**Tantalum vacancies: outward shift of the neighbours and maximum shift of a host atom**

Calculations with PBEsol in the unnamed plane-wave code gave the outward shift of the neighbours and maximum shift of a host atom of the 13 tantalum vacancies listed here.

| crystal | crystal structure | defect | mean outward shift of neighbours (Å) | max. shift of a host atom (Å) |
|---|---|---|---|---|
| Ta2F | Fmmm | Ta vacancy, cell of 35 atoms | 0.122 | 0.37 |
| Ta4N5 | I4/m | Ta vacancy, cell of 35 atoms | 0.042 | 0.20 |
| Ta7Nb9 | Pm-3m | Ta vacancy (site 1 of 3), cell of 31 atoms | −0.168 | 0.17 |
| Ba2TaAlO6 | Fm-3m | Ta vacancy, cell of 39 atoms | 0.165 | 0.16 |
| Ta5NbN6 | Cm | Ta vacancy (site 4 of 4), cell of 23 atoms | 0.107 | 0.16 |
| Ta2Mo2AsP3 | Cm | Ta vacancy (site 1 of 2), cell of 23 atoms | −0.119 | 0.16 |
| HfTa2Si6 | C222 | Ta vacancy, cell of 35 atoms | −0.059 | 0.15 |
| TaWSi4 | Cmmm | Ta vacancy, cell of 35 atoms | −0.080 | 0.13 |
| TaNb2N3 | P-6m2 | Ta vacancy, cell of 23 atoms | 0.085 | 0.11 |
| Ta3WMo2 | Amm2 | Ta vacancy (next to 2 Mo, 4 Ta and 2 W), cell of 35 atoms | −0.071 | 0.11 |
| TaNbP2 | Cm | Ta vacancy (site 1 of 3), cell of 35 atoms | −0.042 | 0.08 |
| TaAlCu | Amm2 | Ta vacancy (next to 5 Al, 7 Cu and 4 Ta), cell of 35 atoms | 0.005 | 0.07 |
| TaMoN2 | P-6 | Ta vacancy (3-fold site), cell of 35 atoms | −0.012 | 0.06 |

The maximum shift of a host atom of a crystal here gave no useful indication of its outward shift of the neighbours. The Ta vacancy in Ta2F showed the largest maximum shift of a host atom in the table (0.37 Å), while the smallest maximum shift of a host atom, 0.06 Å, was found for the Ta vacancy in TaMoN2.